# Calculated change in volume per atom and distance to the site's neighbours of point defects in crystals that contain tellurium

The table lists change in volume per atom and distance to the site's neighbours for 9 point defects in crystals that contain tellurium. All values were calculated with r2SCAN in VASP 6.6.1.

| crystal | crystal structure | defect | change in volume (%) | mean distance to neighbours (Å) |
|---|---|---|---|---|
| PdTe2 | CdI2 type | 16.7% I | 4.01 | 2.8402 |
| MgCd2Hg3Te6 | P3m1 | 16.7% Au | -1.58 | 2.7508 |
| Hg4Te3Se | P-43m | 8.33% Sb | -0.43 | 2.7214 |
| GaAgTe2 | I-42d | 25% As | -6.37 | 2.4790 |
| MgZn2Te3 | P3m1 | 16.7% P | -6.07 | 2.5035 |
| In3CuP2Te2 | P-4m2 | Ge-doped, cell of 32 atoms | 0.66 | 2.5822 |
| MgPbTeSe | R3m | Bi-doped, cell of 28 atoms | 0.11 | 3.1409 |
| Cd2HgTe2Se | P3m1 | 12.5% As | -2.25 | 2.5766 |
| CdCu2GeTe4 | I-42m | 12.5% Bi | 0.78 | 2.7064 |

A larger change in volume per atom mostly goes with a larger distance to the site's neighbours here. Against this trend, the distance to the site's neighbours of Ge-doped In3CuP2Te2 (2.5822 Å) is smaller than that of MgCd2Hg3Te6 with 16.7% Au (2.7508 Å), even though the change in volume per atom of Ge-doped In3CuP2Te2 (0.66 %) is larger than that of MgCd2Hg3Te6 with 16.7% Au (-1.58 %). The tendency is also broken by CdCu2GeTe4 with 12.5% Bi and Bi-doped MgPbTeSe. The change in volume per atom of CdCu2GeTe4 with 12.5% Bi is larger than that of Bi-doped MgPbTeSe (0.78 % compared with 0.11 %), yet CdCu2GeTe4 with 12.5% Bi shows a smaller distance to the site's neighbours (2.7064 Å compared with 3.1409 Å). Of all entries, PdTe2 with 16.7% I has the largest change in volume per atom (4.01 %) and GaAgTe2 with 25% As the smallest (-6.37 %).